The table below lists the estimated Vickers hardness and mean nearest-neighbour distance of 9 crystals that contain indium, as calculated with GFN1-xTB in tblite.

<table>
<tr><th>crystal</th><th>structure</th><th>estimated Vickers hardness (GPa)</th><th>mean nearest-neighbour distance (Å)</th></tr>
<tr><td>In3AsP2</td><td>C222</td><td>3.2</td><td>2.590</td></tr>
<tr><td>Al4Ga3InAs2P6</td><td>Cm</td><td>5.0</td><td>2.404</td></tr>
<tr><td>In6AsP5</td><td>P3m1</td><td>3.5</td><td>2.589</td></tr>
<tr><td>AlGa3In2As3P3</td><td>P1</td><td>4.4</td><td>2.426</td></tr>
<tr><td>Al4In3As3P4</td><td>R3m</td><td>3.3</td><td>2.431</td></tr>
<tr><td>Al5InP6</td><td>C222</td><td>5.1</td><td>2.415</td></tr>
<tr><td>Al2GaInP4</td><td>Pm</td><td>5.0</td><td>2.411</td></tr>
<tr><td>In7As2P5</td><td>C2</td><td>3.2</td><td>2.588</td></tr>
<tr><td>In6SbAsP4</td><td>Cm</td><td>2.9</td><td>2.600</td></tr>
</table>

Of the crystals listed, In6SbAsP4 has the largest mean nearest-neighbour distance, 2.600 Å, and Al4Ga3InAs2P6 has the smallest mean nearest-neighbour distance, 2.404 Å. When the crystals are compared in pairs, the one with the larger mean nearest-neighbour distance usually has the lower estimated Vickers hardness. A counterexample is Al5InP6, whose mean nearest-neighbour distance (2.415 Å) is larger than that of Al4Ga3InAs2P6 (2.404 Å) but whose estimated Vickers hardness (5.1 GPa) is higher than the value for Al4Ga3InAs2P6 (5.0 GPa).

Whether each of these crystals can be synthesised is not established by such calculations. Some are known only as hypothetical structures.